This entry covers 10 nitrogen vacancies. Their defect formation energy, maximum gap near the Fermi level and outward shift of the neighbours come from r2SCAN calculations run in the unnamed plane-wave code.

| crystal | crystal structure | defect | defect formation energy (eV) | max. gap near the Fermi level (eV) | mean outward shift of neighbours (Å) |
|---|---|---|---|---|---|
| ScAl3N4 | Pm-3m | N vacancy (next to 4 Al and 2 Sc), cell of 31 atoms | 4.77 | 1.5 | 0.0 |
| YSc2InN4 | R3m | N vacancy (next to 3 In and 3 Y), cell of 31 atoms | 2.62 | 0.6 | 0.0 |
| Sc8Al2GaInN12 | P-1 | N vacancy (site 6 of 6), cell of 23 atoms | 4.73 | 0.6 | 0.1 |
| YScAlGaN4 | Pm | N vacancy (next to 2 Ga, 1 Sc and 1 Y), cell of 31 atoms | 3.16 | 0.7 | 0.0 |
| Si3Ge3N8 | Imm2 | N vacancy (site 4 of 4), cell of 27 atoms | 4.70 | 1.0 | 0.0 |
| AlBN2 | Pmc2_1 | N vacancy (next to 2 Al and 2 B), cell of 63 atoms | 4.86 | 1.8 | 0.0 |
| GaInN2 | Cm | N vacancy (site 6 of 6), cell of 35 atoms | 2.40 | 1.6 | 0.0 |
| Sc4InN5 | R-3m | N vacancy (site 2 of 3), cell of 29 atoms | 2.36 | 0.5 | 0.1 |
| In4As2PN | Cm | N vacancy, cell of 31 atoms | 0.60 | 0.4 | 0.1 |
| Al3InN4 | P3m1 | N vacancy (site 3 of 4), cell of 31 atoms | 5.98 | 1.8 | 0.0 |

The maximum gap near the Fermi level mostly falls as the outward shift of the neighbours rises. Splitting the table helps here: 5 crystals contain scandium, with a mean maximum gap near the Fermi level of 0.8 eV, against 1.3 eV for the others.

All defects here are neutral. Their energies refer to atoms exchanged with the pure elements.